Table 1 lists the densities of states near the Fermi level of 18 crystals that contain phosphorus, calculated at the WC level with Quantum ESPRESSO. Prior to these calculations, all structures were relaxed with PBEsol. The column of mean atomic masses follows from the composition alone and required no calculation.

| crystal | structure | DOS within 0.2 eV of the Fermi level (states/eV per atom) | mean atomic mass (u) |
|---|---|---|---|
| TaP | WC type | 0.147 | 105.96 |
| In3Sb2P | P3m1 | 0.057 | 103.16 |
| MnAuP | P-62m | 0.753 | 94.29 |
| Cu3BiP | Pmm2 | 0.369 | 86.12 |
| GaInSbP | R3m | 0.148 | 84.32 |
| Cs2TiPCl | P-6m2 | 0.546 | 76.02 |
| BaNi2AsP | I4mm | 0.751 | 72.12 |
| LuScPCl | R3m | 0.406 | 71.59 |
| In2PN | P3m1 | 0.130 | 68.66 |
| MoP | WC type | 0.384 | 63.46 |
| MoP | P6_3/mmc | 0.430 | 63.46 |
| AlWPC | P3m1 | 0.535 | 63.45 |
| Cu3AsP | Pmm2 | 0.482 | 59.31 |
| Ni6Ge2P | P-62m | 0.226 | 58.71 |
| MnCuP | P-62m | 0.690 | 49.82 |
| Ga2PN | P3m1 | 0.084 | 46.11 |
| MnP | Pnma | 0.587 | 42.96 |
| LiFeP | P4/nmm | 0.512 | 31.25 |

The mean atomic mass and the density of states near the Fermi level do not appear to be related in any systematic way here. Similar mean atomic masses do not guarantee similar densities of states near the Fermi level: BaNi2AsP and LuScPCl have mean atomic masses of 72.12 u and 71.59 u but densities of states near the Fermi level of 0.751 states/eV per atom and 0.406 states/eV per atom.